# Transverse speed of sound, lattice parameter a, lattice parameter b and Young's modulus of crystals of space group P2/m that contain oxygen

The table below gives the transverse speed of sound, lattice parameter a, lattice parameter b and Young's modulus of 12 crystals of space group P2/m that contain oxygen. I calculated all values with SevenNet-0 in SevenNet.

```
crystal     transverse speed of sound (km/s)   a (Å)   b (Å)  Young's modulus (GPa)
La4SeSO4                                2.66  7.0513  4.0870                 108.67
BaSrHfSnO6                              3.45  5.8569  4.1792                 214.07
ScInO3                                  2.43  5.8022  3.4670                  91.63
Mg3HgO4                                 2.70  5.4804  3.1317                 124.50
Mg3CdO4                                 3.76  5.4143  3.1078                 176.82
Mg3ZnO4                                 4.38  5.2334  3.0261                 208.50
HfTiO                                   2.77  5.0258  3.0867                 203.46
TaNb3O8                                 3.17  4.9983  2.9272                 180.90
ZrNb3O8                                 3.22  4.9721  3.0752                 155.64
Hf2TiVO8                                3.51  4.7260  3.1286                 226.98
Hf2SiGeO8                               3.89  4.6120  3.0251                 293.73
TiV3O8                                  3.87  4.5524  3.0099                 178.60
```

A higher transverse speed of sound usually goes together with a higher Young's modulus in this table. Mg3CdO4 does not fit this tendency: its transverse speed of sound is higher than that of HfTiO (3.76 km/s against 2.77 km/s), yet its Young's modulus is lower (176.82 GPa against 203.46 GPa). Of the crystals in the table, Mg3ZnO4 has the highest transverse speed of sound (4.38 km/s) and ScInO3 the lowest (2.43 km/s).